Computed gap between filled and empty levels and maximum atomic spin moment for a set of selenium-doped crystals

For 12 selenium-doped crystals, the table reports the gap between filled and empty levels and maximum atomic spin moment. All entries come from HSE06@PBE calculations that we run in GPAW. The geometries stem from an earlier relaxation at the PBE level.

```
crystal    crystal structure                                                                 defect  gap between filled and empty levels (eV)  max. spin moment of an atom (μB)
LiBr                  I4/mmm      Se-doped, +2% biaxial strain in the (001) plane, cell of 32 atoms                                       1.3                             0.315
Si2N2O                Cmc2_1                                             Se-doped, cell of 30 atoms                                       1.9                             0.240
KIO4                  I4_1/a                                             Se-doped, cell of 24 atoms                                       1.0                             0.145
Na2HCl                  C2/m  Se-doped, +0.5% biaxial strain in the (10-10) plane, cell of 36 atoms                                       1.3                             0.333
NaBiCl2F2               P4mm                                             Se-doped, cell of 24 atoms                                       1.4                             0.319
BaMgCl2F2                 Cm                                             Se-doped, cell of 24 atoms                                       1.7                             0.308
LiCl                wurtzite                                             Se-doped, cell of 36 atoms                                       1.8                             0.347
KAuF4                 I4/mcm                                             Se-doped, cell of 24 atoms                                       1.6                             0.359
BaSrCl2F2               Imma                                             Se-doped, cell of 24 atoms                                       1.6                             0.350
Mg2ZnCl6                   –                                      Se-doped, sheet, cell of 27 atoms                                       1.7                             0.333
CsRbCl2O6                R3m                                             Se-doped, cell of 30 atoms                                       2.0                             0.145
Cs2LiCl3                Cmcm                                             Se-doped, cell of 24 atoms                                       1.6                             0.356
```

We find no clear trend linking the gap between filled and empty levels to the maximum atomic spin moment across these crystals. The table spans gap between filled and empty levels values between 1.0 eV, for Se-doped KIO4, and 2.0 eV, for Se-doped CsRbCl2O6.